## Films that contain magnesium compared by density of states near the Fermi level and surface energy

Here 18 films that contain magnesium are set side by side by their density of states near the Fermi level and surface energy. Every value was computed with PBEsol using Quantum ESPRESSO.

\begin{tabular}{lrrrr}
\hline
crystal & crystal structure & film & DOS within 0.2 eV of the Fermi level (states/eV per atom) & surface energy (J/m²) \\
\hline
Ba2Mg(101) & I4/mcm & 14.0 Å & 1.601 & 0.37 \\
Li5Mg(11-20) & P-6m2 & 7.7 Å & 0.471 & 0.57 \\
MgCd3(0001) & P6\_3/mmc & 7.5 Å & 0.470 & 0.58 \\
Li4Mg(100) & C2/m & 13.7 Å & 0.540 & 0.59 \\
MgAl(001) & P2/m & 22.7 Å & 0.412 & 0.66 \\
CaMgSi(11-20) & P-6m2 & 4.6 Å & 0.604 & 0.84 \\
Li2Mg3Au(10-10) & P-3m1 & 16.1 Å & 0.392 & 0.91 \\
YMg2(10-10) & P6\_3/mmc & 5.2 Å & 1.345 & 0.95 \\
MgNi4S6(0001) & R-3 & 10.7 Å & 0.755 & 1.00 \\
LaMg2Ni(001) & Cmcm & 16.5 Å & 0.558 & 1.01 \\
MgAl2Si2(11-20) & P-3m1 & 6.1 Å & 0.328 & 1.03 \\
MgAl2(0001) & CdI2 type & 21.5 Å & 0.430 & 1.06 \\
MgCu3(11-20) & R-3m & 8.1 Å & 0.353 & 1.08 \\
Mg3Ru2(001) & P4\_132 & 6.9 Å & 0.501 & 1.55 \\
MgReN2(11-20) & P6\_3/mmc & 5.8 Å & 0.512 & 1.64 \\
MgZr3(111) & Cu3Au type & 7.7 Å & 1.643 & 1.68 \\
MgBC(11-20) & P-6m2 & 7.1 Å & 0.203 & 1.75 \\
MgRh(110) & CsCl type & 10.9 Å & 0.816 & 1.75 \\
\hline
\end{tabular}

MgBC(11-20) has the lowest density of states near the Fermi level in the table (0.203 states/eV per atom), and MgZr3(111) the highest (1.643 states/eV per atom). Knowing the surface energy of a crystal here says little about its density of states near the Fermi level, as the two do not follow each other in any clear way.